**Results for crystals of space group I-42m that contain selenium: maximum zone-centre phonon frequency without LO shift, lattice parameter a and minimum optical phonon frequency**

The table lists maximum zone-centre phonon frequency without LO shift, lattice parameter a and minimum optical phonon frequency for 6 crystals of space group I-42m that contain selenium, calculated with SevenNet-l3i5 in SevenNet. The mean atomic mass is not a result of the calculations, but follows directly from the chemical formula.

```
crystal,"max. phonon at Γ, no LO shift (cm⁻¹)",a (Å),mean atomic mass (u),min. optical phonon at Γ (cm⁻¹)
Al4SeCN2,801,4.745,28.4,157
TiCdCu2Se4,305,5.825,75.4,40
ZrCdCu2Se4,222,5.881,80.8,34
NaMn2InSe4,191,6.225,70.4,50
HfSn3Se8,213,6.525,97.2,-35
BaZrAl2Se6,273,6.777,75.6,-152
```

On the whole, minimum optical phonon frequency and lattice parameter a move in opposite directions here: where the minimum optical phonon frequency is higher, the lattice parameter a is mostly smaller. A departure from this pattern is seen for NaMn2InSe4 and TiCdCu2Se4. Their minimum optical phonon frequencies are 50 cm⁻¹ and 40 cm⁻¹, so NaMn2InSe4 has the higher minimum optical phonon frequency, but the lattice parameters a are 6.225 Å and 5.825 Å, so the lattice parameter a of NaMn2InSe4 is larger. The lattice parameter a ranges from 4.745 Å for Al4SeCN2 to 6.777 Å for BaZrAl2Se6. Some frequencies in this phonon table are listed as negative. These are imaginary frequencies, and they indicate that the structure is not stable in the form given here. Not every crystal in this set has necessarily been made, and some exist only on paper. Calculations of this kind cannot settle whether they can be.